Computed change in volume per atom, distance to the site's neighbours and substitution energy of indium-doped crystals

The following 11 indium-doped crystals were calculated with r2SCAN in VASP 6.6.1, and the table reports their change in volume per atom, distance to the site's neighbours and substitution energy.

| crystal | crystal structure | defect | change in volume (%) | mean distance to neighbours (Å) | substitution energy (eV) |
|---|---|---|---|---|---|
| NbSnS2 | P6_3/mmc | In-doped, cell of 32 atoms | -0.1 | 2.82 | -0.209 |
| Mg2Cd3Ag3 | P-6m2 | In-doped, cell of 24 atoms | 0.8 | 3.02 | 0.037 |
| Si7C | Pmm2 | In-doped, cell of 32 atoms | 5.3 | 2.54 | 0.274 |
| MgGeAs2 | I-42d | In-doped, cell of 32 atoms | 1.5 | 2.62 | 0.353 |
| Ti2Ta2Si3Ge | Pm | In-doped, cell of 32 atoms | 1.5 | 2.81 | 0.856 |
| SiGe2C3 | Cm | In-doped, cell of 36 atoms | 1.6 | 2.21 | 1.329 |
| Zn2SeS | P-4m2 | In-doped, cell of 32 atoms | 2.9 | 2.61 | 1.857 |
| Ba2TiSnO6 | Fm-3m | In-doped, cell of 40 atoms | 1.2 | 2.16 | 2.039 |
| Sc3AlN4 | I4/mmm | In-doped, cell of 32 atoms | 2.3 | 2.32 | 2.463 |
| Mg2SeS | R3m | In-doped, cell of 28 atoms | 2.0 | 2.72 | 2.794 |
| SiGeO4 | Cmmm | In-doped, cell of 24 atoms | 5.5 | 2.06 | 3.408 |

Among the crystals listed, In-doped SiGeO4 has the highest substitution energy, at 3.408 eV, while In-doped NbSnS2 has the lowest, at -0.209 eV. The distances to the site's neighbours and substitution energies broadly run against each other: where the distance to the site's neighbours is larger, the substitution energy is mostly lower. In-doped Mg2SeS and In-doped SiGe2C3 run counter to this tendency. In-doped Mg2SeS has the larger distance to the site's neighbours of the two, 2.72 Å against 2.21 Å, but a higher substitution energy, 2.794 eV against 1.329 eV. With distances to the site's neighbours of 2.62 Å and 2.61 Å, In-doped MgGeAs2 and In-doped Zn2SeS are nearly alike in this respect, but their substitution energies, 0.353 eV and 1.857 eV, are clearly apart.